Crystals of space group R-3m: density and volume per atom

We run VASP with PBE+D3(BJ) on 8 crystals of space group R-3m and report their calculated density and volume per atom in the table.

| crystal | density (g/cm³) | volume per atom (Å³) |
|---|---|---|
| Mo4Se3 | 8.8 | 16.8 |
| Bi2TeO2 | 8.9 | 21.5 |
| InAuCl4 | 5.0 | 24.9 |
| In | 7.2 | 26.5 |
| Sc2Bi2Te3 | 7.2 | 29.3 |
| Ba2N | 4.8 | 33.6 |
| Bi2Te3 | 7.9 | 33.6 |
| Ba2C | 4.6 | 34.5 |

A larger volume per atom tends to go with a lower density in this set. Bi2Te3 and InAuCl4 run against this tendency: Bi2Te3 has the larger volume per atom of the two (33.6 Å³ against 24.9 Å³), yet its density, 7.9 g/cm³, is higher than that of InAuCl4, 5.0 g/cm³. Bi2Te3 has more volume per atom than InAuCl4, yet it is denser. Its atoms weigh 160.15 u on average, compared with 75.60 u for InAuCl4, and this accounts for the difference. Of all entries, Ba2C has the largest volume per atom, at 34.5 Å³, and Mo4Se3 has the smallest, at 16.8 Å³.